Here we consider 7 films with (010) faces that contain tellurium and report their ionisation energy, electron affinity, surface energy and band gap, which were calculated at the PBEsol level with the unnamed plane-wave code.

```
crystal            crystal structure    film  ionisation energy (eV)  electron affinity (eV)  surface energy (J/m²)  band gap (eV)
ZnHg3Te2Se2(010)                  Cm   6.6 Å                     5.1                   4.248                  0.217          0.884
GeSn4Te2S3(010)                  R3m   6.2 Å                     4.6                   4.180                  0.395          0.417
ZnCd3HgTe5(010)                   Cm   6.8 Å                     5.2                   3.794                  0.273          1.369
Pb2Bi2Te5(010)                    Cm   6.3 Å                     4.7                   3.641                  0.160          1.067
ZnBe2CdTe3Se(010)                 Cm  10.3 Å                     5.5                   3.582                  0.372          1.911
K2BiSbTe4(010)                  C2/m   8.9 Å                     4.4                   3.200                  0.290          1.196
RbTlTe(010)                     Pnma   5.1 Å                     2.9                   1.361                  0.177          1.517
```

Of all entries, GeSn4Te2S3(010) shows the highest surface energy and Pb2Bi2Te5(010) the lowest. Knowing the surface energy of a crystal in this set says little about its ionisation energy.